**Films that contain indium: band gap and electron affinity**

Below are 13 films that contain indium with their band gap and electron affinity, calculated with r2SCAN using GPAW. The crystal structures were relaxed beforehand with PBE.

```
crystal,crystal structure,film,band gap (eV),electron affinity (eV)
GaInAsP(11-20),R3m,6.2 Å,0.7,4.6
CsInI2(10-10),P-3m1,4.5 Å,2.5,2.7
GaInP2(11-20),P3m1,8.1 Å,2.0,3.7
InBP2(11-20),–,"7 Å, P at the surface",0.8,4.2
GaInS3(010),Cm,7.7 Å,2.3,4.3
CuInS2(110),I-42d,9.9 Å,0.8,4.4
InP(110),–,"8 Å, P at the surface",1.5,3.9
GaInAs2(11-20),P3m1,6.3 Å,1.1,4.3
In4SbAsP2(010),Cm,4.4 Å,1.8,3.5
In2B2SbP3(11-20),–,"7 Å, Sb at the surface",0.6,4.3
In2Se3(0001),R-3c,12.6 Å,0.6,6.0
AlGa2In3As3P3(10-10),P31m,18.5 Å,1.1,3.9
AlIn4As5(010),Cm,8.6 Å,1.3,4.0
```

Ordering the crystals by rising electron affinity puts them roughly in order of falling band gap. The tendency does not hold for GaInS3(010) and AlGa2In3As3P3(10-10). With 4.3 eV, GaInS3(010) has a larger electron affinity than AlGa2In3As3P3(10-10) (3.9 eV), while its band gap, 2.3 eV, is larger than that of AlGa2In3As3P3(10-10) (1.1 eV).